## Computed lattice parameter a and lattice parameter b for crystals of space group Pnc2 that contain oxygen

The table lists the lattice parameter a and lattice parameter b of 8 crystals of space group Pnc2 that contain oxygen, all calculated with SevenNet-0 in SevenNet.

\begin{tabular}{lrr}
\hline
crystal & a (Å) & b (Å) \\
\hline
TiGeO4 & 4.89 & 4.519 \\
ZrHfO4 & 5.29 & 4.963 \\
TaAlO4 & 4.90 & 4.611 \\
SiGeO4 & 4.69 & 4.232 \\
GeSnO4 & 5.06 & 4.624 \\
HfGeO4 & 5.01 & 4.735 \\
ZrTiO4 & 5.10 & 4.830 \\
HfSnO4 & 5.28 & 4.875 \\
\hline
\end{tabular}

The lattice parameter b and the lattice parameter a tend to rise together: crystals with a larger lattice parameter b mostly show a larger lattice parameter a. With a lattice parameter b of 4.735 Å, HfGeO4 exceeds GeSnO4 (4.624 Å) in this respect, yet the lattice parameter a of HfGeO4, 5.01 Å, is smaller than that of GeSnO4, 5.06 Å. The largest lattice parameter a in the table belongs to ZrHfO4 (5.29 Å), the smallest to SiGeO4 (4.69 Å).